Each row of the table below is one of 11 crystals of three elements. The columns give the density of states near the Fermi level and mean nearest-neighbour distance, which we calculated with PBE in CP2K 2026.2.

```
crystal            DOS within 0.2 eV of the Fermi level (states/eV per atom)  mean nearest-neighbour distance (Å)
TiWSi4 (Amm2)                                                          0.555                               2.5625
SrPtRu (Imma)                                                          0.782                               2.8308
Li2GaIr (F-43m)                                                        0.298                               2.5973
TlCu4Se3 (P4/mmm)                                                      0.388                               2.5918
Al4Pt3Ir (Pm)                                                          0.349                               2.5393
ZrCoH3 (Cmcm)                                                          0.312                               1.7552
Al4GeC2 (R3m)                                                          0.259                               2.1373
Cu6AuSn (P4/mmm)                                                       0.337                               2.6917
SrNi2As2 (P4/nmm)                                                      0.669                               2.6003
Zr2HfGa (Heusler)                                                      1.296                               2.9873
TiIrSi2 (P4/mmm)                                                       0.523                               2.6553
```

Of all the crystals, Zr2HfGa had the largest mean nearest-neighbour distance (2.9873 Å), while ZrCoH3 had the smallest (1.7552 Å). Next we compared the density of states near the Fermi level with the mean nearest-neighbour distance. Crystals with a higher density of states near the Fermi level mostly had a larger mean nearest-neighbour distance as well, though not in every case. The trend breaks for TiWSi4 and Cu6AuSn. Although the density of states near the Fermi level of TiWSi4 is higher (0.555 states/eV per atom, compared with 0.337 states/eV per atom for Cu6AuSn), the mean nearest-neighbour distance of TiWSi4 is smaller (2.5625 Å, compared with 2.6917 Å).